The calculations used PET-OMat-S as implemented in UPET. They were carried out for 13 crystals of space group P2/m. The table gives the resulting density, Debye temperature, bulk modulus and shear modulus.

```
crystal      density (g/cm³)  elastic Debye temperature (K)  bulk modulus (GPa)  shear modulus (GPa)
LaAlAu3Ge               11.1                         200.69                88.6                 30.1
BaCaMg4P4                2.8                         417.68                52.9                 37.1
Sc4FeCo3Rh4              7.5                         358.90               131.1                 53.3
CrMoTe2C2                7.1                         371.58               126.4                 57.7
CaGa2C2                  4.5                         481.40                93.2                 58.4
FeRuTe2Se2               7.9                         341.82               113.1                 61.8
Fe3Co3Ni2                8.6                         408.22               169.0                 64.1
Nb2VRe                  10.9                         324.40               218.6                 65.0
TiTa2VO8                 7.0                         500.98               178.7                 81.4
TiNb2N3                  7.2                         554.43               270.1                 95.5
NbWMo2                  11.8                         374.58               243.5                 96.5
FeNiPdPt                13.1                         385.42               234.9                 97.9
Zr2CrMo5N8               8.2                         690.13               283.9                171.2
```

The table shows a tendency. A higher bulk modulus usually comes with a higher shear modulus. Compare Sc4FeCo3Rh4 with CaGa2C2. Sc4FeCo3Rh4 has the higher bulk modulus of the two, 131.1 GPa against 93.2 GPa. Its shear modulus is still lower, 53.3 GPa against 58.4 GPa. This pair is an exception. TiNb2N3 and FeNiPdPt likewise contradict the tendency. Of the two, TiNb2N3 has the higher bulk modulus (270.1 GPa versus 234.9 GPa). The shear modulus of TiNb2N3 (95.5 GPa) is still lower than that of FeNiPdPt (97.9 GPa). The 3 crystals that contain molybdenum have a mean shear modulus of 108.5 GPa. The others have a mean of 64.5 GPa.

Not every crystal listed has necessarily been made. Some exist only on paper. Calculations of this kind cannot decide the question.